## Survey of electron affinity, mean nearest-neighbour distance and ionisation energy across films with (100) faces

Calculations with PBEsol in the unnamed code provided the electron affinity, mean nearest-neighbour distance and ionisation energy of 17 films with (100) faces, which are presented in the following table.

| crystal | crystal structure | film | electron affinity (eV) | mean nearest-neighbour distance (Å) | ionisation energy (eV) |
|---|---|---|---|---|---|
| PdRuGe2(100) | P2_1 | 4.8 Å | 4.642 | 2.47 | 4.76 |
| BaAgSeF(100) | P4/nmm | 4.3 Å | 2.975 | 2.56 | 4.17 |
| ZrTiO4(100) | Pmma | 3.9 Å | 4.232 | 1.89 | 7.13 |
| Zn5TeSe4(100) | I-4m2 | 8.1 Å | 3.754 | 2.42 | 5.35 |
| Mg2AlAgS4(100) | I-42m | 14.2 Å | 4.734 | 2.31 | 6.30 |
| MgSn2Pb2Se5(100) | Imm2 | 8.3 Å | 3.626 | 2.72 | 4.45 |
| Cu2GeS3(100) | Imm2 | 7.5 Å | 5.050 | 2.21 | 5.17 |
| CdSn4Se5(100) | I4/m | 18.6 Å | 4.005 | 2.79 | 4.17 |
| Bi2SO2(100) | Pnnm | 3.8 Å | 3.373 | 2.25 | 5.02 |
| Zn5Te2S3(100) | C2 | 17.8 Å | 4.308 | 2.35 | 5.46 |
| BeAg2SnS4(100) | I-4 | 11.3 Å | 4.128 | 2.21 | 5.35 |
| TaZn2N3(100) | Cmc2_1 | 4.9 Å | 3.640 | 1.91 | 5.56 |
| YSc2InN4(100) | I-4m2 | 6.9 Å | 2.893 | 2.22 | 3.76 |
| LiMgAs(100) | P4/nmm | 7.9 Å | 3.362 | 2.52 | 3.46 |
| LaTaO4(100) | I-4m2 | 8.0 Å | 2.538 | 1.99 | 6.00 |
| In5Bi2P3(100) | I-4m2 | 8.8 Å | 4.167 | 2.61 | 4.32 |
| HgSO4(100) | Pmn2_1 | 6.6 Å | 5.691 | 1.61 | 7.51 |

Crystals with a larger mean nearest-neighbour distance tend to have a lower ionisation energy, although the trend is not without exceptions. One departure from the trend concerns PdRuGe2(100) and YSc2InN4(100). With 2.47 Å against 2.22 Å, PdRuGe2(100) has the larger mean nearest-neighbour distance, but its ionisation energy (4.76 eV) is higher than that of YSc2InN4(100) (3.76 eV). A further exception concerns Mg2AlAgS4(100) and Cu2GeS3(100): Mg2AlAgS4(100) has the larger mean nearest-neighbour distance (2.31 Å against 2.21 Å), yet its ionisation energy is higher than that of Cu2GeS3(100) (6.30 eV against 5.17 eV). The largest mean nearest-neighbour distance in the table belongs to CdSn4Se5(100), with 2.79 Å. At the other end of the range lies HgSO4(100), with 1.61 Å.